The table lists the formation energy and mean nearest-neighbour distance of 10 crystals of space group R-3m, calculated at the PBE level with VASP 6.6.1.

```
crystal	formation energy (eV/atom)	mean nearest-neighbour distance (Å)
Fe5Ni3Pt2	0.027	2.458
Al2Co5Pt	-0.242	2.441
Ca2Hg3Sn	-0.346	3.182
CaLi4MgSn2	-0.410	2.867
TiPt	-0.573	2.765
MgSn3S4	-0.612	2.827
RbKCd2O3	-0.780	2.438
Ti3PtS8	-0.978	2.426
Al3InCd2O8	-2.174	2.004
YbMnO2	-2.326	2.279
```

In general, the formation energy is higher where the mean nearest-neighbour distance is larger, although the relation is not strict. This tendency is not without exceptions. Although CaLi4MgSn2 has the larger mean nearest-neighbour distance (2.867 Å against 2.458 Å for Fe5Ni3Pt2), its formation energy of -0.410 eV/atom is lower than that of Fe5Ni3Pt2, 0.027 eV/atom. Fe5Ni3Pt2 and Ti3PtS8 are almost identical in mean nearest-neighbour distance, with 2.458 Å and 2.426 Å, but differ markedly in formation energy: 0.027 eV/atom against -0.978 eV/atom. Among the crystals considered, Ca2Hg3Sn has the largest mean nearest-neighbour distance (3.182 Å), while Al3InCd2O8 has the smallest (2.004 Å).

Whether all of these crystals can actually be made is not determined by calculations of this type, and some exist only in theory.